Computed minimum direct gap and ionisation energy for a set of films that contain oxygen

This table shows the minimum direct gap and ionisation energy of 10 films that contain oxygen. None of the values is measured: all were calculated in VASP with r2SCAN+rVV10. Before these calculations, the structures had been relaxed with another method, PBEsol.

| crystal | crystal structure | film | minimum direct gap (eV) | ionisation energy (eV) |
|---|---|---|---|---|
| LiHC2O2(010) | P-1 | 9.4 Å | 3.44 | 6.6 |
| SnO2(100) | rutile | 11.9 Å | 2.07 | 8.5 |
| TiGe2O6(001) | C2 | 5.8 Å | 2.99 | 7.5 |
| Cd2As2O7(110) | C2/m | 16.4 Å | 2.71 | 7.6 |
| V2O5(010) | – | 12 Å, O at the surface | 1.93 | 7.0 |
| ScGaO3(10-10) | P6_3/mmc | 8.6 Å | 2.41 | 5.5 |
| Zr3Hf3Se4O8(001) | – | 8 Å, Se at the surface | 1.89 | 6.8 |
| SnSiO4(100) | P-42_1m | 6.7 Å | 2.43 | 8.1 |
| Na2LiN3O6(010) | Imm2 | 15.4 Å | 2.70 | 5.3 |
| GaBiO3(11-20) | R3c | 8.3 Å | 2.64 | 6.7 |

The ionisation energy and the minimum direct gap seem to vary independently of each other in this table. Among the crystals in the table, SnO2(100) has the highest ionisation energy (8.5 eV), and Na2LiN3O6(010) has the lowest ionisation energy (5.3 eV).